# Calculated maximum zone-centre phonon frequency without LO shift, elastic constant C44 and elastic constant C11 for crystals of three elements

This table gives calculated maximum zone-centre phonon frequency without LO shift, elastic constant C44 and elastic constant C11 of 10 crystals of three elements. The calculations were done with PET-OMat-S in UPET 0.3.1.

```
crystal,structure,"max. phonon at Γ, no LO shift (cm⁻¹)",C44 (GPa),C11 (GPa)
Ti2AgPt,P4/mmm,241.9,74.14,210.86
NiCuRu,P3m1,260.0,76.61,361.13
Ti6GaPb,P-6m2,263.5,41.60,153.71
FeCo2Cu,P4/mmm,272.6,127.61,240.87
Ni3Cu3Si2,R-3m,290.6,29.41,277.57
Li2CdAg,F-43m,328.5,22.80,41.21
BaSrSi4,P-3m1,401.7,48.59,111.83
InB6Sb7,R3m,606.1,1.27,164.82
Sc5VN6,P-3m1,634.0,155.21,405.93
SnPbO3,cubic perovskite,636.3,74.74,258.94
```

Elastic constant C11 and elastic constant C44 mostly change together, with higher elastic constants C11 going along with higher elastic constants C44. The trend does not always hold. Ni3Cu3Si2 has a higher elastic constant C11 than Ti2AgPt (277.57 GPa against 210.86 GPa), yet its elastic constant C44 is lower: 29.41 GPa compared with 74.14 GPa. The 3 crystals that contain copper have a mean elastic constant C11 of 293.19 GPa, the others one of 192.47 GPa.